**Surface energy and mean nearest-neighbour distance across films that contain silicon, as calculated**

Using PET-OMat-S as implemented in UPET, we computed the surface energy and mean nearest-neighbour distance of 8 films that contain silicon, and the table shows them side by side.

| crystal | crystal structure | film | surface energy (J/m²) | mean nearest-neighbour distance (Å) |
|---|---|---|---|---|
| W2SiGe(11-20) | P-6m2 | 6.3 Å | 1.489 | 2.53 |
| NiPdSi(10-10) | P-62m | 5.3 Å | 1.676 | 2.34 |
| ScNbSi2(100) | Pmn2_1 | 3.7 Å | 1.695 | 2.53 |
| RuSi(110) | CsCl type | 4.2 Å | 1.755 | 2.48 |
| CrSi2(0001) | P6_222 | 4.2 Å | 1.787 | 2.44 |
| NbReSi4(100) | C2/m | 7.9 Å | 1.805 | 2.53 |
| HfSi(010) | Pnma | 3.8 Å | 1.893 | 2.57 |
| ZrHfCo4Si4(010) | C2/m | 7.4 Å | 2.432 | 2.34 |

There is no obvious trend linking mean nearest-neighbour distance to surface energy among these crystals.